**Crystals that contain antimony compared by formation energy and density of states near the Fermi level**

We calculate the formation energy and density of states near the Fermi level of 8 crystals that contain antimony with PBE+D3, using CP2K, and collect the results in the table below.

| crystal | structure | formation energy (eV/atom) | DOS within 0.2 eV of the Fermi level (states/eV per atom) |
|---|---|---|---|
| MgSnSb2 | Ima2 | −0.0752 | 0.461 |
| Zn4SbBr2N | I-4m2 | −0.0651 | 0.279 |
| AlGaSbN | R3m | 0.0136 | 0.303 |
| CuAg2Sb | Pmn2_1 | 0.0354 | 0.246 |
| In2AuSb3 | Imm2 | 0.0427 | 0.443 |
| GeSn2Sb | Cm | 0.0762 | 0.478 |
| Bi4Sb | I4/mmm | 0.1816 | 0.621 |
| NaSb | zinc blende | 0.6442 | 1.818 |

Of all crystals listed, NaSb shows the highest density of states near the Fermi level, at 1.818 states/eV per atom, while CuAg2Sb shows the lowest, at 0.246 states/eV per atom. In most cases, the crystal with the higher density of states near the Fermi level also has the higher formation energy. The tendency does not hold for MgSnSb2 and CuAg2Sb. With a density of states near the Fermi level of 0.461 states/eV per atom, MgSnSb2 exceeds CuAg2Sb (0.246 states/eV per atom) in this respect, but its formation energy of −0.0752 eV/atom is lower than that of CuAg2Sb, which is 0.0354 eV/atom.